We calculated volume per atom, formation energy and minimum direct gap for 14 crystals that contain indium. The method was PBEsol, and the program was VASP.

| crystal | volume per atom (Å³) | formation energy (eV/atom) | minimum direct gap (eV) |
|---|---|---|---|
| Ga3InO6 (R-3) | 10.459 | −1.85 | 2.1 |
| AlIn3N4 (R-3m) | 11.500 | −0.15 | 0.9 |
| Sc3GaIn3N7 (R3m) | 11.533 | −0.83 | 0.9 |
| YInN2 (I4_1/amd) | 13.509 | −0.87 | 1.4 |
| Y2Ga3InN6 (P31m) | 14.153 | −0.71 | 1.3 |
| Y3Al2InN6 (Cm) | 14.264 | −1.20 | 1.4 |
| AlGa2In3P6 (Pm) | 22.654 | −0.32 | 1.1 |
| AlGaIn2P4 (Pmm2) | 22.693 | −0.33 | 1.3 |
| InAg3S2 (Ibam) | 24.276 | 0.00 | 0.5 |
| ScGa2In3As6 (Cm) | 26.267 | −0.30 | 0.2 |
| Al4In4Sb5As3 (Pmm2) | 29.283 | −0.15 | 0.2 |
| Al5InSb6 (P31m) | 30.102 | −0.10 | 0.8 |
| AlGaInSb3 (Pmm2) | 30.759 | −0.09 | 0.2 |
| ZnInSbTe (R3m) | 31.486 | −0.20 | 0.1 |

The minimum direct gap and the volume per atom tend to move in opposite directions. Y3Al2InN6 and AlIn3N4 go against the tendency. The minimum direct gap is larger for Y3Al2InN6, at 1.4 eV against 0.9 eV. Its volume per atom is still larger, at 14.264 Å³ against 11.500 Å³. Ga3InO6 has the largest minimum direct gap in the table, at 2.1 eV. ZnInSbTe has the smallest, at 0.1 eV. The 4 crystals that contain antimony have a mean minimum direct gap of 0.3 eV. The others average 1.1 eV.